This table holds outward shift of the neighbours, defect formation energy and maximum shift of a host atom for 11 point defects in crystals that contain zinc, all calculated in the unnamed code at the PBEsol level.

```
crystal     crystal structure                                                                        defect  mean outward shift of neighbours (Å)  defect formation energy (eV)  max. shift of a host atom (Å)
Mg2ZnO3                 P-3m1                                           Mg-on-Zn antisite, cell of 48 atoms                                 -0.02                         -2.85                           0.02
Zn2CdHgS4                  Cm  Hg-on-Cd antisite, +1% biaxial strain in the (10-10) plane, cell of 32 atoms                                  0.02                          0.91                           0.04
Zn2Cd5Se6S                R3m                             Cd-on-Zn antisite (site 2 of 2), cell of 42 atoms                                  0.15                          0.05                           0.16
HgZnTe2                P6_3mc                                           Zn-on-Hg antisite, cell of 32 atoms                                 -0.14                         -0.54                           0.16
CaZnO2                   P3m1                             Ca-on-Zn antisite (site 2 of 3), cell of 36 atoms                                  0.21                         -3.52                           0.26
ZnGaAgSe3                  Cm                                           Ga-on-Ag antisite, cell of 36 atoms                                 -0.02                          0.69                           0.37
ZnCd5Te5S                P3m1                                    Cd vacancy (site 4 of 5), cell of 35 atoms                                  0.05                          2.72                           0.42
Zn3HgS4                 P-4m2   S-on-Hg antisite, +1.2% biaxial strain in the (001) plane, cell of 32 atoms                                 -0.04                          2.17                           0.53
Zn2SeS                   P3m1                                     S vacancy (site 2 of 2), cell of 31 atoms                                 -0.10                          3.79                           0.70
ZnCd5Se3S3               P3m1                                     S vacancy (site 1 of 3), cell of 47 atoms                                 -0.23                          2.70                           0.78
ScZnAlO4                  R3m                                                  Al vacancy, cell of 27 atoms                                  0.26                         11.41                           0.85
```

Maximum shift of a host atom ranges from 0.02 Å for the Mg-on-Zn antisite in Mg2ZnO3 to 0.85 Å for the Al vacancy in ScZnAlO4. As a rule, the maximum shift of a host atom is larger in crystals whose defect formation energy is higher. Compare the Hg-on-Cd antisite in Zn2CdHgS4 and the Ca-on-Zn antisite in CaZnO2: defect formation energy is 0.91 eV and -3.52 eV, maximum shift of a host atom is 0.04 Å and 0.26 Å. So the Hg-on-Cd antisite in Zn2CdHgS4 has the higher defect formation energy but the smaller maximum shift of a host atom. Compare the Cd vacancy in ZnCd5Te5S and the S vacancy in ZnCd5Se3S3: defect formation energy nearly equal at 2.72 eV and 2.70 eV, maximum shift of a host atom well apart at 0.42 Å and 0.78 Å. The defects are treated as neutral, with energies for atom exchange against the pure elements.